Calculations with rSCAN in VASP 6.6.1 give the band gap and effective electron mass for the 16 crystals that contain lead in the table below. The atomic positions and cell shapes come from an earlier relaxation with r2SCAN. The mean atomic mass column is read off the formula of each crystal and was not calculated.

| crystal | mean atomic mass (u) | band gap (eV) | electron mass (mₑ) |
|---|---|---|---|
| CdPb2Te3 (P-3m1) | 152 | 0.329 | 0.183 |
| ZnCd3PbTe4Se (C222) | 120 | 0.493 | 0.202 |
| CdPbSe2 (P6_3mc) | 119 | 1.387 | 0.287 |
| CdPb3S4 (Pmmm) | 108 | 0.328 | 0.300 |
| LaTaPb2O6 (Fm-3m) | 83 | 2.064 | 0.307 |
| HfSnPb2O6 (P4/mmm) | 81 | 2.926 | 0.298 |
| ZrHfPb2O6 (Pmm2) | 78 | 2.636 | 0.329 |
| ScTaPb2O6 (Fm-3m) | 74 | 3.059 | 0.290 |
| ZrSnPb2O6 (P4/mmm) | 72 | 2.897 | 0.298 |
| TaAlPb2O6 (Fm-3m) | 72 | 3.208 | 0.282 |
| Zr2Pb4Sb2O13 (Imm2) | 70 | 1.878 | 0.366 |
| CaPb3F8 (Pm-3m) | 68 | 4.806 | 1.887 |
| ZrTi2Pb3O9 (P4/mmm) | 64 | 1.958 | 0.786 |
| HfSi2PbO8 (P3) | 47 | 2.312 | 1.272 |
| Ca3PbF8 (Pm-3m) | 40 | 5.469 | 1.098 |
| Si4GeSn2PbO16 (Cm) | 37 | 2.150 | 0.351 |

Crystals with a larger effective electron mass mostly have a lower mean atomic mass. CdPb3S4 and TaAlPb2O6 go against this. Although CdPb3S4 has the larger effective electron mass of the two (0.300 mₑ and 0.282 mₑ), its mean atomic mass of 108 u is higher than the 72 u of TaAlPb2O6.

CdPbSe2 and TaAlPb2O6 have nearly the same effective electron mass, 0.287 mₑ and 0.282 mₑ, but clearly different mean atomic masses: 119 u and 72 u. Of all the crystals in the table, CaPb3F8 has the largest effective electron mass, 1.887 mₑ, and CdPb2Te3 the smallest, 0.183 mₑ.